# Computed density and volume per atom of crystals of space group P4mm

For 14 crystals of space group P4mm I ran PBE calculations in VASP 6.6.1. The table gives the resulting density and volume per atom. Unlike the other columns, the mean atomic mass needs no calculation. The formula gives it.

| crystal | mean atomic mass (u) | density (g/cm³) | volume per atom (Å³) |
|---|---|---|---|
| LiBC3 | 10.8 | 2.54 | 7.04 |
| BeS | 20.5 | 1.95 | 17.51 |
| TiNi3C | 47.2 | 7.13 | 10.99 |
| Mo2Sn3 | 109.6 | 7.48 | 24.34 |
| In3Se | 105.9 | 6.73 | 26.13 |
| Cd2SnO3 | 65.3 | 7.15 | 15.15 |
| WF3 | 60.2 | 5.57 | 17.96 |
| Nb3ReTe | 118.5 | 9.05 | 21.74 |
| ScSi2O3 | 24.9 | 3.06 | 13.48 |
| BiSe4 | 105.0 | 6.02 | 28.94 |
| Sc2GeSe | 60.4 | 4.75 | 21.09 |
| SnO2 | 50.2 | 4.13 | 20.19 |
| ZnCu | 64.5 | 8.17 | 13.10 |
| Re2GeSe3 | 113.7 | 9.56 | 19.74 |

Where the volume per atom is larger, the mean atomic mass is mostly higher as well. One exception: SnO2 has a larger volume per atom than Cd2SnO3, 20.19 Å³ against 15.15 Å³, but its mean atomic mass is lower, 50.2 u against 65.3 u. Crystals that contain selenium (4 of them) show a mean volume per atom of 23.98 Å³. The others show 16.15 Å³.